**Calculated maximum atomic spin moment and gap between filled and empty levels for boron-doped crystals that contain oxygen**

Calculated values of maximum atomic spin moment and gap between filled and empty levels follow for 17 boron-doped crystals that contain oxygen. Method: PBEsol. Program: VASP.

```
crystal	crystal structure	defect	max. spin moment of an atom (μB)	gap between filled and empty levels (eV)
CO2	P3_121	B-doped, cell of 27 atoms	0.104	0.00
LuNbSi2O8	I-4m2	B-doped, cell of 36 atoms	0.162	0.03
Mg2GeO4	spinel	B-doped, cell of 56 atoms	0.171	0.00
Th2SiGeO8	I-4m2	B-doped, cell of 48 atoms	0.182	0.10
Hf2GeO6	C222	B-doped, cell of 36 atoms	0.183	0.00
CaCdC2O6	R-3	B-doped, cell of 40 atoms	0.184	0.00
TiSiO4	C2	B-doped, cell of 36 atoms	0.189	0.00
SrSO3	P2_1/m	B-doped, cell of 30 atoms	0.206	0.00
SiCO4	P1	B-doped, cell of 24 atoms	0.207	0.16
SiGeN2O	P2_1	B-doped, cell of 30 atoms	0.250	0.09
MgZnSiO4	Cm	B-doped, cell of 28 atoms	0.265	0.00
LaCO	C2/m	B-doped, cell of 24 atoms	0.313	0.56
HfSiO4	P2_1	B-doped, cell of 24 atoms	0.340	0.19
Y2Si2O7	P2_1/m	B-doped, cell of 44 atoms	0.367	0.37
ZnSi2SnO7	C2	B-doped, cell of 33 atoms	0.370	0.08
Na2GeO3	Cmc2_1	B-doped, cell of 36 atoms	0.389	0.64
CaSiO3	P-1	B-doped, cell of 30 atoms	0.416	0.39
```

Sorting by gap between filled and empty levels roughly sorts by maximum atomic spin moment too. A larger gap between filled and empty levels mostly means a larger maximum atomic spin moment. The trend fails for B-doped Th2SiGeO8 and B-doped MgZnSiO4. Of the two, B-doped Th2SiGeO8 has the larger gap between filled and empty levels, at 0.10 eV against 0.00 eV. Yet its maximum atomic spin moment of 0.182 μB is smaller than the 0.265 μB of B-doped MgZnSiO4.